For 10 crystals of two elements I computed the bulk modulus and band gap with PBE+D4 in the unnamed plane-wave code. The table gives the results.

\begin{tabular}{lrrr}
\hline
crystal & structure & bulk modulus (GPa) & band gap (eV) \\
\hline
Li2O & antifluorite & 82 & 5.0 \\
Li2Te & antifluorite & 28 & 2.5 \\
Na2O & antifluorite & 46 & 1.9 \\
VN & rock salt & 329 & 0.0 \\
Li2Se & antifluorite & 36 & 3.0 \\
NiSi2 & fluorite & 160 & 0.0 \\
CoSb3 & skutterudite & 94 & 0.3 \\
Sb2Te3 & tetradymite & 40 & 0.1 \\
FeF2 & rutile & 100 & 0.2 \\
PtAl2 & fluorite & 140 & 0.0 \\
\hline
\end{tabular}

The 3 crystals that contain lithium have a mean band gap of 3.5 eV, the others one of 0.4 eV. The bulk modulus and the band gap tend to run against each other: a higher bulk modulus mostly comes with a smaller band gap. One exception is Li2O: its bulk modulus is higher than that of Li2Te (82 GPa against 28 GPa), yet its band gap is larger (5.0 eV against 2.5 eV). I find a further exception in Sb2Te3 and CoSb3. For Sb2Te3 I get a bulk modulus of 40 GPa and a band gap of 0.1 eV, whereas CoSb3, with the higher bulk modulus of 94 GPa, has a band gap of 0.3 eV, which is larger.